For 8 films that contain manganese, the mean nearest-neighbour distance, density of states near the Fermi level, net spin moment per atom and surface energy come from calculations with PBEsol in VASP. The table collects them.

| crystal | crystal structure | film | mean nearest-neighbour distance (Å) | DOS within 0.2 eV of the Fermi level (states/eV per atom) | net moment per atom (μB) | surface energy (J/m²) |
|---|---|---|---|---|---|---|
| MnCoS2(10-10) | P-3m1 | 8.5 Å | 2.2278 | 0.65 | 0.544 | 0.67 |
| NbMnO4(100) | I-4m2 | 7.8 Å | 1.8897 | 0.19 | 0.667 | 0.60 |
| MnAlGe(001) | P4/nmm | 5.8 Å | 2.5989 | 0.44 | 0.771 | 1.43 |
| MnAu4(110) | I4/m | 4.5 Å | 2.6856 | 0.32 | 0.860 | 1.31 |
| MnCo2Sb(110) | Heusler | 6.3 Å | 2.4629 | 0.75 | 1.192 | 1.63 |
| CaMn2P2(11-20) | P-3m1 | 3.7 Å | 2.3438 | 0.58 | 1.255 | 1.36 |
| MnAu2(001) | I4/mmm | 17.2 Å | 2.7388 | 0.44 | 1.364 | 1.62 |
| MnFeNi2(110) | Pmmm | 8.0 Å | 2.4143 | 1.19 | 1.752 | 2.47 |

The net spin moment per atom is largest for MnFeNi2(110) (1.752 μB) and smallest for MnCoS2(10-10) (0.544 μB). As a tendency, the surface energy is higher in crystals whose net spin moment per atom is larger. An exception to the trend: NbMnO4(100) has a larger net spin moment per atom than MnCoS2(10-10) (0.667 μB against 0.544 μB), but a lower surface energy (0.60 J/m² against 0.67 J/m²).